# Crystals of space group C2/m that contain iridium: formation energy, mean nearest-neighbour distance and density of states near the Fermi level

We calculated the formation energy, mean nearest-neighbour distance and density of states near the Fermi level of 11 crystals of space group C2/m that contain iridium. The method was PBE, and the program was VASP.

```
crystal      formation energy (eV/atom)  mean nearest-neighbour distance (Å)  DOS within 0.2 eV of the Fermi level (states/eV per atom)
Fe4NiPtIr2                       −0.081                                 2.60                                                        1.1
Sr2Ti2GaIr4                      −0.560                                 2.63                                                        0.6
AlCuIr                           −0.373                                 2.52                                                        0.5
Al5Ir                            −0.314                                 2.66                                                        0.3
Al5Co2Ir3                        −0.804                                 2.52                                                        0.4
Co2Ir                             0.046                                 2.54                                                        1.4
PdIr4                             0.060                                 2.71                                                        1.2
IrTe2                            −0.289                                 2.66                                                        0.2
Pt2IrTe6                         −0.374                                 2.69                                                        0.2
Sr2Zr2GaIr4                      −0.473                                 2.71                                                        0.6
Sr2Ta2GaIr4                      −0.467                                 2.67                                                        0.5
```

Knowing the formation energy of a crystal in this table does not help predict its mean nearest-neighbour distance. The calculations do not establish that each crystal can be made. Some of the crystals exist only on paper.